Table of work function and density of states near the Fermi level for films that contain silver

The table below holds work function and density of states near the Fermi level for 8 films that contain silver. All values were calculated with PBEsol using CP2K 2026.2. Structures relaxed beforehand with PBE.

\begin{tabular}{lrrrr}
\hline
crystal & crystal structure & film & work function (eV) & DOS within 0.2 eV of the Fermi level (states/eV per atom) \\
\hline
Ag2W3(110) & – & 11 Å, Ag at the surface & 4.72 & 0.67 \\
ZnAgPt2(110) & P4/mmm & 6.1 Å & 5.09 & 0.58 \\
BaAgRhAs2(100) & I-4m2 & 6.7 Å & 3.54 & 0.46 \\
LiAg(10-10) & R-3m & 6.8 Å & 3.40 & 0.33 \\
CoAgSi2(010) & Pmn2\_1 & 6.5 Å & 4.95 & 0.67 \\
In4NiAg(100) & I422 & 6.8 Å & 4.22 & 0.49 \\
AgPt(10-10) & R-3m & 6.5 Å & 5.17 & 0.64 \\
CuAg2Sn(100) & Pmn2\_1 & 9.5 Å & 4.62 & 0.24 \\
\hline
\end{tabular}

Of all entries, AgPt(10-10) has the largest work function and LiAg(10-10) the smallest (5.17 eV and 3.40 eV). In most rows a higher density of states near the Fermi level goes with a larger work function. Counterexample: density of states near the Fermi level of Ag2W3(110) is higher than that of ZnAgPt2(110) (0.67 states/eV per atom, 0.58 states/eV per atom), yet the work function of Ag2W3(110) is smaller (4.72 eV, 5.09 eV). One more deviation concerns BaAgRhAs2(100) and CuAg2Sn(100). Of the two, BaAgRhAs2(100) has the higher density of states near the Fermi level, 0.46 states/eV per atom to 0.24 states/eV per atom. Its work function (3.54 eV) is nevertheless smaller than that of CuAg2Sn(100) (4.62 eV).